## Band gap, effective hole mass and mean nearest-neighbour distance of sheets that contain selenium

6 sheets that contain selenium were calculated with PBE+D3(BJ) in VASP. The table gives their band gap, effective hole mass and mean nearest-neighbour distance.

```json
[
  {"crystal": "GeSn3Se7S", "form": "single layer", "band gap (eV)": 0.479, "hole mass (mₑ)": 0.359, "mean nearest-neighbour distance (Å)": 2.6287},
  {"crystal": "Sn4Se5S3", "form": "2 layers", "band gap (eV)": 0.739, "hole mass (mₑ)": 0.318, "mean nearest-neighbour distance (Å)": 2.6483},
  {"crystal": "Ta2Se5", "form": "single layer", "band gap (eV)": 0.775, "hole mass (mₑ)": 0.398, "mean nearest-neighbour distance (Å)": 2.3908},
  {"crystal": "WSe2", "form": "4 layers", "band gap (eV)": 1.012, "hole mass (mₑ)": 0.788, "mean nearest-neighbour distance (Å)": 2.5373},
  {"crystal": "W5Se4S6", "form": "2 layers", "band gap (eV)": 1.334, "hole mass (mₑ)": 1.019, "mean nearest-neighbour distance (Å)": 2.4384},
  {"crystal": "BiSbSe2I2", "form": "2 layers", "band gap (eV)": 1.397, "hole mass (mₑ)": 2.454, "mean nearest-neighbour distance (Å)": 2.8572}
]
```

The band gap ranges from 0.479 eV for GeSn3Se7S to 1.397 eV for BiSbSe2I2. The band gap and the effective hole mass tend to increase together across the table. Counterexample: Sn4Se5S3, band gap 0.739 eV, effective hole mass 0.318 mₑ, against GeSn3Se7S, band gap 0.479 eV, effective hole mass 0.359 mₑ. The band gap is larger for Sn4Se5S3, the effective hole mass smaller.